# Crystals that contain oxygen: minimum direct gap and volume per atom

This table lists the minimum direct gap and volume per atom of 15 crystals that contain oxygen. We calculate all values with PW91 in SIESTA.

\begin{tabular}{lrr}
\hline
crystal & minimum direct gap (eV) & volume per atom (Å³) \\
\hline
ZrTiO4 (I-4m2) & 2.5 & 13.16 \\
Mg2Zn2HgO5 (R3m) & 0.2 & 13.36 \\
Zr2SiGeO8 (I-4) & 3.9 & 10.45 \\
CsClO4 (F-43m) & 5.2 & 20.86 \\
SrTi2PbO6 (P4/mmm) & 2.0 & 12.37 \\
LiAlO2 (R-3m) & 6.1 & 8.39 \\
ZrSiO4 (I4\_1/amd) & 4.7 & 11.20 \\
Ba3ZrTi2O9 (Cmm2) & 2.3 & 13.99 \\
GeO2 (P3\_121) & 2.9 & 14.01 \\
LiTaO3 (R-3c) & 3.2 & 10.90 \\
TaVO5 (I4mm) & 0.2 & 17.16 \\
SnSiO4 (Cmmm) & 1.3 & 10.42 \\
Ba2TiSnO6 (P4/mmm) & 2.3 & 13.95 \\
SnSiO4 (I4\_1/a) & 1.4 & 10.25 \\
SrHf2PbO6 (P4/mmm) & 3.1 & 14.29 \\
\hline
\end{tabular}

Zr2SiGeO8 and SnSiO4 (Cmmm) have nearly the same volume per atom (10.45 Å³ and 10.42 Å³) but clearly different minimum direct gaps (3.9 eV and 1.3 eV). Across these crystals, the volume per atom and the minimum direct gap do not relate in any obvious pattern.